# Nickel-doped crystals compared by substitution energy, maximum atomic spin moment and distance to the site's neighbours

We use the unnamed code to calculate, with PBEsol, the substitution energy, maximum atomic spin moment and distance to the site's neighbours of 13 nickel-doped crystals. The table collects the results.

```
crystal   crystal structure                      defect  substitution energy (eV)  max. spin moment of an atom (μB)  mean distance to neighbours (Å)
GeO2                 P3_121  Ni-doped, cell of 27 atoms                     5.264                             1.971                             1.79
MgO               rock salt  Ni-doped, cell of 54 atoms                     4.314                             1.550                             2.11
CoAg                   R-3m  Ni-doped, cell of 32 atoms                    -0.427                             1.778                             2.60
FeCo3                P4/mmm  Ni-doped, cell of 32 atoms                    -0.019                             2.420                             2.44
Fe11Si5               Pm-3m  Ni-doped, cell of 32 atoms                     0.024                             2.605                             2.41
TaAlCo2             Heusler  Ni-doped, cell of 32 atoms                     0.153                             0.991                             2.55
TiCo3            Cu3Au type  Ni-doped, cell of 32 atoms                    -0.247                             0.273                             2.50
MnAlGe               P4/nmm  Ni-doped, cell of 24 atoms                     0.302                             1.966                             2.57
LaAlO3                 R-3c  Ni-doped, cell of 70 atoms                     6.492                             0.755                             1.93
CuPt7                 Fm-3m  Ni-doped, cell of 32 atoms                    -0.078                             0.890                             2.74
MgZnCdO3                 Cm  Ni-doped, cell of 36 atoms                     2.408                             1.490                             1.94
Fe6PdPt              P4/mmm  Ni-doped, cell of 32 atoms                    -0.422                             2.700                             2.56
LaCoO3                 R-3c  Ni-doped, cell of 40 atoms                     0.363                             1.050                             1.94
```

The distance to the site's neighbours and the substitution energy mostly move in opposite directions in this table. Compare Ni-doped MnAlGe and Ni-doped FeCo3. The distance to the site's neighbours of Ni-doped MnAlGe is larger, 2.57 Å against 2.44 Å, but its substitution energy is higher: 0.302 eV against -0.019 eV. The mean distance to the site's neighbours comes to 1.94 Å for the 5 crystals that contain oxygen, against 2.55 Å for the rest. The defect energies assume neutral defects and atoms exchanged with the pure elements.